Using VASP with rVV10, the density of states near the Fermi level and Fermi velocity were computed for 8 crystals of space group P4/mmm. The table below summarises the results. The structures used here had previously been relaxed with PBE. No calculation was needed for the mean atomic mass, which was derived from the formula of each crystal.

```
crystal,DOS within 0.2 eV of the Fermi level (states/eV per atom),mean Fermi velocity (×10⁵ m/s),mean atomic mass (u)
Zn2PdPt,0.3,7.83,108
YHfRu2,0.4,6.91,117
ZrTiN2,0.4,6.86,42
Zn2FePd,0.5,4.57,73
TaVC2,0.5,5.08,64
FeNi,0.7,4.48,57
Ti2AlGa,0.8,3.48,48
CoPt,1.1,3.88,127
```

No crystal in the table exceeded CoPt in density of states near the Fermi level (1.1 states/eV per atom), and none fell below Zn2PdPt (0.3 states/eV per atom). On the whole, where the density of states near the Fermi level was higher, the Fermi velocity was lower. Compared with Ti2AlGa, CoPt had a higher density of states near the Fermi level, 1.1 states/eV per atom against 0.8 states/eV per atom, and yet a higher Fermi velocity, 3.88 ×10⁵ m/s against 3.48 ×10⁵ m/s, contrary to the tendency.